For 8 crystals of four elements, the mean nearest-neighbour distance, bulk modulus and shear modulus were calculated with SevenNet-0+D3(BJ) using SevenNet, and the results are collected in the table below.

```
crystal,structure,mean nearest-neighbour distance (Å),bulk modulus (GPa),shear modulus (GPa)
Sc4ZrTi2O12,R-3,2.0047,177.3,83.65
LaScAl2O6,P2_1/c,1.8406,121.3,58.49
LiAgAu2Cl8,P-1,2.3727,15.0,4.47
HfSiN2O,Cc,1.7246,130.0,45.71
YAgSO,Pmm2,2.3095,79.4,25.29
KLiBi2O6,R3,2.1658,85.1,46.94
NbSbN2Cl2,R3m,2.3232,44.5,9.32
Zn2GeSnO6,R3,1.9644,160.4,38.85
```

At 2.3727 Å, the mean nearest-neighbour distance of LiAgAu2Cl8 exceeds that of every other entry, and at 1.7246 Å, the mean nearest-neighbour distance of HfSiN2O is below all the rest. As a rule, though not without exceptions, the crystals with a higher bulk modulus are those with a smaller mean nearest-neighbour distance. One departure from the trend involves Sc4ZrTi2O12 and LaScAl2O6. The bulk modulus is 177.3 GPa for Sc4ZrTi2O12 and 121.3 GPa for LaScAl2O6, whereas the mean nearest-neighbour distance is 2.0047 Å and 1.8406 Å respectively, so the mean nearest-neighbour distance of Sc4ZrTi2O12 is larger despite its higher bulk modulus.